### Computed values of volume per atom and maximum atomic spin moment for crystals that contain indium

Listed in the table are the volume per atom and maximum atomic spin moment of 8 crystals that contain indium, computed with PBE+U using the VASP code.

| crystal | volume per atom (Å³) | max. spin moment of an atom (μB) |
|---|---|---|
| InCo7O12 (Im-3) | 9.2 | 1.97 |
| Mn2In3FeO9 (Cmc2_1) | 12.2 | 4.20 |
| V2GaInO8 (P-3m1) | 13.6 | 0.00 |
| SrMn4InO7 (Cmc2_1) | 14.5 | 4.49 |
| VInAg2F7 (Imma) | 15.6 | 2.56 |
| Eu2In16Ni7 (Cmmm) | 21.1 | 6.73 |
| Gd3InAu2Pt (Pnma) | 23.9 | 6.97 |
| Gd2In17Ru4 (I-42m) | 24.4 | 6.96 |

As a rule, though not without exceptions, the crystals whose maximum atomic spin moment is larger also have a larger volume per atom. Not every pair follows this pattern. Compare InCo7O12 and V2GaInO8: InCo7O12 has the larger maximum atomic spin moment, 1.97 μB to 0.00 μB, and still its volume per atom, 9.2 Å³, is smaller than the 13.6 Å³ of V2GaInO8. If we separate out the 4 crystals that contain oxygen, their volume per atom averages 12.4 Å³, against 21.2 Å³ for the others. The volume per atom is largest for Gd2In17Ru4 (24.4 Å³) and smallest for InCo7O12 (9.2 Å³).